Calculated with WC in SIESTA: formation energy and mean nearest-neighbour distance for 8 crystals that contain niobium. The mean atomic mass is fixed by the formula and is not a result of the runs.

```
crystal    structure  formation energy (eV/atom)  mean nearest-neighbour distance (Å)  mean atomic mass (u)
Sr2HfNbO6     P4/mmm                      −3.274                               2.1921                    54
HfNbN2         P-6m2                      −1.790                               2.2196                    75
HfNbN2          Imma                      −1.778                               2.2175                    75
NbPb2SbO6     P4/mmm                      −1.688                               2.2091                    73
ZrNb7N8         Cmmm                      −1.470                               2.1880                    53
Ta3Nb2C5        C2/m                      −0.714                               2.2202                    79
NbWSi          P-62m                      −0.475                               2.5603                   102
NbVSe5            Cm                      −0.353                               2.3647                    77
```

The mean nearest-neighbour distance of NbWSi, 2.5603 Å, is the largest in the table. That of ZrNb7N8, 2.1880 Å, is the smallest. On the whole, mean atomic mass follows mean nearest-neighbour distance: the larger the mean nearest-neighbour distance, the higher the mean atomic mass, with exceptions. One exception: the mean nearest-neighbour distance of NbVSe5 is larger than that of Ta3Nb2C5, 2.3647 Å against 2.2202 Å, yet its mean atomic mass, 77 u, is lower than 79 u.